Calculated values of maximum shift of a host atom, density of states near the Fermi level and defect formation energy across oxygen interstitials

This table summarises the maximum shift of a host atom, density of states near the Fermi level and defect formation energy of 8 oxygen interstitials. Each value comes from an r2SCAN calculation run in the unnamed plane-wave code.

| crystal | crystal structure | defect | max. shift of a host atom (Å) | DOS within 0.4 eV of the Fermi level (states/eV per atom) | defect formation energy (eV) |
|---|---|---|---|---|---|
| Nb15In | Pm-3m | O interstitial, cell of 33 atoms | 0.4 | 0.967 | -3.704 |
| Zr3Ag | Cu3Au type | O interstitial, cell of 33 atoms | 0.1 | 1.099 | -5.783 |
| RuO2 | rutile | O interstitial, cell of 25 atoms | 0.7 | 0.574 | 5.144 |
| W3Mo5N8 | Pm | O interstitial, cell of 33 atoms | 0.5 | 0.366 | 2.728 |
| Ta8W | I4/mmm | O interstitial, cell of 28 atoms | 0.4 | 0.955 | -3.189 |
| CaRh2 | cubic Laves | O interstitial, cell of 25 atoms | 0.3 | 0.750 | -1.475 |
| VIr3 | Cu3Au type | O interstitial, cell of 33 atoms | 0.2 | 0.596 | 1.806 |
| FeTe2 | Pnnm | O interstitial, cell of 25 atoms | 0.5 | 0.143 | 0.148 |

The largest maximum shift of a host atom in the table belongs to the O interstitial in RuO2, at 0.7 Å, and the smallest to the O interstitial in Zr3Ag, at 0.1 Å. Sorting the table by maximum shift of a host atom shows the density of states near the Fermi level generally decreasing, with some exceptions. The tendency does not hold for the O interstitial in Nb15In and the O interstitial in VIr3. The maximum shift of a host atom is 0.4 Å for the O interstitial in Nb15In and 0.2 Å for the O interstitial in VIr3, while the density of states near the Fermi level is 0.967 states/eV per atom and 0.596 states/eV per atom respectively, so the density of states near the Fermi level of the O interstitial in Nb15In is higher. Only neutral defects are considered, and atoms added or removed are exchanged with the pure elements.